We consider 8 films with (110) faces. Their band gap, ionisation energy and surface energy, given in the table, are results of PBEsol calculations carried out in GPAW.

```
crystal       crystal structure    film  band gap (eV)  ionisation energy (eV)  surface energy (J/m²)
K2HgO2(110)              I4/mmm   8.3 Å            2.3                     4.2                   0.19
InAlN2(110)               I-42d   5.0 Å            0.7                     5.1                   1.97
CuInS2(110)               I-42d   7.8 Å            0.7                     5.1                   0.51
GaAs(110)           zinc blende   4.0 Å            1.5                     5.3                   0.56
CdGeP2(110)               I-42d   6.1 Å            0.6                     5.4                   0.75
CdO(110)            zinc blende   9.0 Å            0.5                     5.7                   0.81
Na2PtH6(110)              Fm-3m   7.7 Å            3.6                     6.1                   0.29
ZrTiO4(110)                C2/m  10.9 Å            3.2                     7.2                   0.66
```

- The largest band gap in the table belongs to Na2PtH6(110) (3.6 eV), the smallest to CdO(110) (0.5 eV).
- On the whole, crystals with a higher surface energy have a smaller band gap.
- The tendency does not hold in every case. Compare ZrTiO4(110) and CuInS2(110): the former has the higher surface energy (0.66 J/m² against 0.51 J/m²), but its band gap is larger (3.2 eV against 0.7 eV).